Crystals of space group R3c that contain oxygen: longitudinal speed of sound, transverse speed of sound, density and shear modulus

The table lists longitudinal speed of sound, transverse speed of sound, density and shear modulus for 9 crystals of space group R3c that contain oxygen, calculated with PBE in VASP.

```
crystal  longitudinal speed of sound (km/s)  transverse speed of sound (km/s)  density (g/cm³)  shear modulus (GPa)
MgTiO3                                 8.24                              4.50             3.81                77.03
CrFeO3                                 7.81                              4.14             5.23                89.82
ScInO3                                 6.80                              3.53             5.46                68.12
YGaO3                                  6.05                              3.28             5.83                62.88
AlInO3                                 7.01                              3.97             5.98                94.38
LiTaO3                                 5.71                              3.42             7.23                84.53
LuYO3                                  5.71                              3.07             7.33                69.26
HfZnO3                                 5.72                              3.07             8.18                77.20
LuGaO3                                 5.17                              2.77             8.29                63.58
```

Transverse speed of sound and density tend to move in opposite directions in this table. AlInO3 and ScInO3 deviate from this tendency. AlInO3 has the higher transverse speed of sound of the two (3.97 km/s against 3.53 km/s), yet its density is higher than that of ScInO3 (5.98 g/cm³ against 5.46 g/cm³). The highest density in the table belongs to LuGaO3 (8.29 g/cm³), the lowest to MgTiO3 (3.81 g/cm³).